The table below lists the density of states near the Fermi level, formation energy and volume per atom of 8 crystals of space group P3m1 that contain silicon. I calculate all values with PBE in VASP 6.6.1.

```
crystal	DOS within 0.2 eV of the Fermi level (states/eV per atom)	formation energy (eV/atom)	volume per atom (Å³)
Ni2RuMo3Si3	0.31	-0.048	15.2
SiGe4Pb3	0.34	0.221	28.6
Ta3Co2NiSi3	0.42	-0.329	15.2
Ni2Pt2IrSi4	0.43	-0.331	15.2
Nb3Co2NiSi3	0.53	-0.337	15.2
V3Co2NiSi3	0.53	-0.297	13.6
Zr3Ni2PdSi3	0.57	-0.461	17.7
NbSiN2	0.66	-0.710	11.1
```

I see a tendency for the formation energy to be lower in crystals whose density of states near the Fermi level is higher. V3Co2NiSi3 and Ni2Pt2IrSi4 go against this: V3Co2NiSi3 has the higher density of states near the Fermi level (0.53 states/eV per atom against 0.43 states/eV per atom), yet its formation energy is higher, −0.297 eV/atom against −0.331 eV/atom. The formation energy ranges from −0.710 eV/atom for NbSiN2 up to 0.221 eV/atom for SiGe4Pb3.